Calculated net spin moments per atom for crystals of three elements

For 15 crystals of three elements, the table gives the net spin moments per atom calculated with r2SCAN in VASP. The crystal structures had been relaxed with PBEsol before these calculations. No calculation is involved in the mean atomic mass, which is taken from the formula.

| crystal | structure | net moment per atom (μB) | mean atomic mass (u) |
|---|---|---|---|
| Eu2Al3Ga | R-3m | 2.4 | 75.76 |
| Fe2CoNi | P2/m | 2.0 | 57.33 |
| Fe2NiPd | P4/mmm | 1.8 | 69.20 |
| CrCdTe2 | R3m | 1.0 | 104.90 |
| Fe3NiAs2 | Pmn2_1 | 1.0 | 62.68 |
| MnCoPd6 | P4/mmm | 1.0 | 94.05 |
| AlCo2Ni | P2_1/m | 0.9 | 50.89 |
| Cr2NiO4 | spinel | 0.6 | 32.38 |
| CeAuSn | P6_3mc | 0.3 | 151.93 |
| TaVS4 | Cmmm | 0.3 | 60.02 |
| HfV3O8 | C2/m | 0.2 | 38.28 |
| Zr4MnAl7 | Amm2 | 0.2 | 50.73 |
| MnNiO3 | R-3 | 0.2 | 32.33 |
| NaMnO2 | P-1 | 0.0 | 27.48 |
| MgMnO3 | R-3 | 0.0 | 25.45 |

Averaged over the 3 crystals that contain iron, the net spin moment per atom is 1.6 μB. For the rest it is 0.6 μB. Crystals with a larger net spin moment per atom mostly have a higher mean atomic mass as well. Fe2CoNi and CeAuSn go against this tendency. The net spin moment per atom of Fe2CoNi is larger (2.0 μB against 0.3 μB), but its mean atomic mass is lower (57.33 u against 151.93 u).